For 20 crystals of two elements we collect here the volume per atom, formation energy and density, obtained from calculations with MS2 in VASP. It should be kept in mind that the mean atomic mass follows from the formula alone and is not a computed result.

```
crystal     structure  volume per atom (Å³)  mean atomic mass (u)  formation energy (eV/atom)  density (g/cm³)
CdS         rock salt                  20.2                  72.2                     −0.5378              5.9
Cd2Pt    antifluorite                  21.3                 140.0                     −0.1376             10.9
AgRu             R-3m                  14.9                 104.5                      0.5865             11.7
Ta3Ir           Pm-3n                  16.7                 183.8                     −0.4822             18.3
ZnSn3        P6_3/mmc                  23.4                 105.4                      0.0945              7.5
ZrO2         fluorite                  11.0                  41.1                     −3.6119              6.2
ZnPb3        P6_3/mmc                  26.4                 171.7                      0.1527             10.8
Ge4Sn           I-4m2                  25.2                  81.8                      0.0376              5.4
BP          NiAs type                  10.1                  20.9                      0.8924              3.4
Ta3Nb5           Pmmm                  17.9                 125.9                     −0.0004             11.7
CdAs2          I4_122                  24.9                  87.4                     −0.0666              5.8
Pd3Sn      Cu3Au type                  15.7                 109.5                     −0.5887             11.6
WSi2           I4/mmm                  13.3                  80.0                     −0.2119             10.0
Ta3Sb           Pm-3n                  17.9                 166.2                     −0.1903             15.4
Si3N4           I-43d                   9.5                  20.0                     −1.0882              3.5
HfN           WC type                  11.7                  96.2                     −1.4566             13.7
Si3N4           Fd-3m                   8.2                  20.0                     −1.0631              4.0
WAs2           I4/mmm                  17.8                 111.2                      0.1817             10.4
BiSb         wurtzite                  39.8                 165.4                      0.1882              6.9
VN          NiAs type                   8.6                  32.5                     −1.1373              6.3
```

Crystals with a higher mean atomic mass mostly show a higher density too, even if a few do not follow this pattern. A counterexample is provided by BiSb and HfN. With a mean atomic mass of 165.4 u, BiSb lies above HfN at 96.2 u, but its density, at 6.9 g/cm³, is lower than the 13.7 g/cm³ found for HfN. Although the atoms of BiSb are heavier, it is the less dense of the two. The reason is that they take up more room: 39.8 Å³ per atom, against 11.7 Å³ for HfN. The 3 crystals that contain tantalum have a mean density of 15.1 g/cm³, the others one of 7.9 g/cm³. It is instructive to look at Ta3Sb and BiSb. Their mean atomic mass hardly differs (166.2 u, 165.4 u), but the density of Ta3Sb is 15.4 g/cm³ and that of BiSb is 6.9 g/cm³. In this set, no crystal exceeds Ta3Ir in density (18.3 g/cm³), and none falls below BP (3.4 g/cm³).